**Computed volume per atom and density of crystals of space group P4/mmm**

The table lists 6 crystals of space group P4/mmm with their volume per atom and density. We calculated these values with PBE+D3(BJ), using ABINIT.

| crystal | volume per atom (Å³) | density (g/cm³) |
|---|---|---|
| AgAu | 17.1 | 14.8 |
| TaRu | 15.5 | 15.1 |
| NbRh | 15.3 | 10.6 |
| TiRh | 14.5 | 8.7 |
| B | 9.4 | 1.9 |
| LiO | 7.1 | 2.7 |

TaRu has the highest density in the table, at 15.1 g/cm³. B has the lowest, at 1.9 g/cm³. Crystals with a larger volume per atom tend to have a higher density. The trend is not strict. AgAu and TaRu form an exception. AgAu leads in volume per atom, with 17.1 Å³ against 15.5 Å³. Its density is lower nonetheless, with 14.8 g/cm³ against 15.1 g/cm³. The relation used is simple. Density equals the mean atomic mass divided by the volume per atom. In units of u and Å³, the result times 1.6605 is in g/cm³.